### Crystals of three elements: densities of states near the Fermi level

PBEsol calculations in GPAW supplied the densities of states near the Fermi level of the 10 crystals of three elements in the following table. Before these calculations, all structures were relaxed with PBE. Unlike the other quantities, the mean atomic mass requires no calculation beyond the formula.

| crystal | mean atomic mass (u) | DOS within 0.2 eV of the Fermi level (states/eV per atom) |
|---|---|---|
| Hf2Ni2Sn (P4/mbm) | 119 | 0.43 |
| La2GaCd (Amm2) | 115 | 1.04 |
| CoPt3Si4 (Pm) | 95 | 0.28 |
| Ga3Pd4Si (R3) | 83 | 0.21 |
| NbW2Si6 (C222) | 70 | 0.25 |
| ZrTiSi2 (P2_1/m) | 49 | 0.31 |
| TiWO5 (Amm2) | 45 | 0.08 |
| LiMg2Ag (Heusler) | 41 | 0.34 |
| KNiS2 (C2/c) | 40 | 0.65 |
| Li2AlPd (F-43m) | 37 | 0.38 |

No clear relation between the mean atomic mass and the density of states near the Fermi level appears in this table. The density of states near the Fermi level ranges from 0.08 states/eV per atom for TiWO5 to 1.04 states/eV per atom for La2GaCd.